### Volume per atom and minimum optical phonon frequency in a set of crystals of space group I-42m

Here I have collected volume per atom and minimum optical phonon frequency for 11 crystals of space group I-42m. All values were calculated with r2SCAN, using the unnamed plane-wave code.

| crystal | volume per atom (Å³) | min. optical phonon at Γ (cm⁻¹) |
|---|---|---|
| AlGaIn2Se4 | 26.1 | -47 |
| AlAgHg2Se4 | 27.0 | 19 |
| InAgHg2Te4 | 34.8 | 23 |
| CdAg2SiTe4 | 31.6 | 28 |
| Cu2HgSnSe4 | 24.7 | 36 |
| ZrZnCu2Se4 | 23.1 | 53 |
| BaNa2SiS4 | 24.6 | 84 |
| ZnAl2Se4 | 24.0 | 92 |
| Li3PS4 | 19.5 | 104 |
| BeAl2SiAs4 | 20.9 | 116 |
| Na3BiO4 | 16.8 | 137 |

Of all entries, InAgHg2Te4 shows the largest volume per atom (34.8 Å³) and Na3BiO4 the smallest (16.8 Å³). In most pairs of crystals, the one with the larger volume per atom has the lower minimum optical phonon frequency. Compare InAgHg2Te4 and AlGaIn2Se4: volume per atom 34.8 Å³ and 26.1 Å³, minimum optical phonon frequency 23 cm⁻¹ and -47 cm⁻¹. Here the crystal with the larger volume per atom has the higher minimum optical phonon frequency, against the trend. For the 3 entries that contain silver, the mean volume per atom is 31.1 Å³. The remaining entries give 22.5 Å³.

A reminder on reading the phonon table: frequencies given as negative numbers are imaginary frequencies, and they show that the structure is unstable in this form.